Mean nearest-neighbour distance, minimum direct gap and electron affinity calculated for films that contain aluminium

Calculated values of the mean nearest-neighbour distance, minimum direct gap and electron affinity are reported for 13 films that contain aluminium. All calculations were performed with VASP at the PBEsol level.

```
crystal             crystal structure                    film  mean nearest-neighbour distance (Å)  minimum direct gap (eV)  electron affinity (eV)
Y2Al4Ga3N9(010)                     –  14 Å, Y at the surface                               1.9316                    1.163                    1.81
Li4TaAlO6(010)                   Amm2                  10.3 Å                               1.8574                    3.475                    1.89
Sc5AlN6(10-10)                   P31m                   5.4 Å                               2.0123                    0.975                    2.09
Sc5Al3B2N10(11-20)                  –   8 Å, B at the surface                               1.8672                    0.959                    3.08
AlN(10-10)                          –  8 Å, Al at the surface                               1.8235                    2.651                    3.13
Sc2AlN3(010)                     C2/c                  13.9 Å                               2.0696                    0.696                    3.56
Al4GaSb5(100)                    Imm2                   4.4 Å                               2.6175                    1.342                    3.79
AlGa4P5(11-20)                    R3m                   3.8 Å                               2.2847                    2.022                    3.84
MgAlInO4(11-20)                   R3m                   4.9 Å                               1.9015                    1.730                    3.92
AlBAs2(11-20)                     R3m                   5.5 Å                               2.0866                    0.552                    3.93
Al3GaP4(010)                       Cm                   9.6 Å                               2.3339                    1.833                    4.04
AlInAsP(010)                       Pm                  18.4 Å                               2.4366                    1.225                    4.31
Al2GaIn2P5(010)                    Cm                   6.0 Å                               2.3755                    0.789                    4.95
```

Crystals with a larger electron affinity tend to show a larger mean nearest-neighbour distance as well. This tendency is not followed by AlN(10-10) and Y2Al4Ga3N9(010). Although the electron affinity of AlN(10-10) is larger (3.13 eV against 1.81 eV), its mean nearest-neighbour distance of 1.8235 Å is smaller than the 1.9316 Å of Y2Al4Ga3N9(010). The upper end of the mean nearest-neighbour distance range is occupied by Al4GaSb5(100) (2.6175 Å) and the lower end by AlN(10-10) (1.8235 Å).